Overview of band gaps in crystals that contain selenium

We ran HSE06@PBE calculations in GPAW for 10 crystals that contain selenium, and the table shows the resulting band gaps. Structure relaxation was done in an earlier step, using r2SCAN+D3(BJ). Mean atomic masses are taken from the formulas and are not part of the calculated output.

```
crystal      structure  mean atomic mass (u)  band gap (eV)
Al2Ga2Se3S        P3m1                  57.8          1.764
Al8Te4Se3S        P3m1                  62.2          1.584
GaSe             P-6m2                  74.3          1.721
CdSe4S          Pmn2_1                  76.7          1.325
Sn4Se5S3            Cm                  80.5          1.409
Sn2Se3S             Pc                  84.4          1.394
ZrHfSe4           C2/m                  97.6          1.202
In8Te3Se3S2         Pm                 100.1          0.901
W2Se3S           P-6m2                 106.1          1.014
In2TeSe           C2/m                 109.1          1.090
```

On the whole, band gap and mean atomic mass move in opposite directions here: a larger band gap usually comes with a lower mean atomic mass. The trend does not hold for In2TeSe and In8Te3Se3S2. In2TeSe has a larger band gap than In8Te3Se3S2 (1.090 eV and 0.901 eV). Its mean atomic mass of 109.1 u is still higher than the 100.1 u of In8Te3Se3S2. Among the crystals in the table, Al2Ga2Se3S has the largest band gap at 1.764 eV, and In8Te3Se3S2 has the smallest at 0.901 eV. These calculations cover properties, not whether a crystal can be made, and some of the crystals listed are purely hypothetical.